The maximum gap near the Fermi level and change in volume per atom of 10 point defects in crystals that contain potassium fill the table below. None of these numbers is measured. VASP computes them all with r2SCAN.

| crystal | crystal structure | defect | max. gap near the Fermi level (eV) | change in volume (%) |
|---|---|---|---|---|
| KLaO2 | R-3m | 14.3% Zr | 4.2 | −3.74 |
| K3NaCr2O8 | P-3m1 | Sr-doped, cell of 28 atoms | 2.7 | −2.05 |
| K3NbO8 | I-42m | Rb-doped, cell of 48 atoms | 3.3 | 1.33 |
| KNO3 | R3m | Sr-doped, cell of 35 atoms | 3.3 | −1.66 |
| KAlSiO4 | P31c | 16.7% Ba | 5.1 | 0.66 |
| KLaSiS4 | P2_1/m | 12.5% Cl | 1.2 | 0.81 |
| KLaTi2O6 | P4/mmm | 16.7% N | 0.9 | 1.89 |
| K2CaC2O6 | R-3m | Ba-doped, cell of 44 atoms | 4.8 | 0.27 |
| KBrO3 | R3m | 14.3% Ba | 3.8 | −2.42 |
| RbK2Cl3 | Immm | 25% Ba | 5.5 | 6.16 |

The changes in volume per atom scatter without a clear trend when we order the crystals by maximum gap near the Fermi level. Split the table in two: 3 crystals contain lanthanum and average a maximum gap near the Fermi level of 2.1 eV, and the remaining ones average 4.1 eV.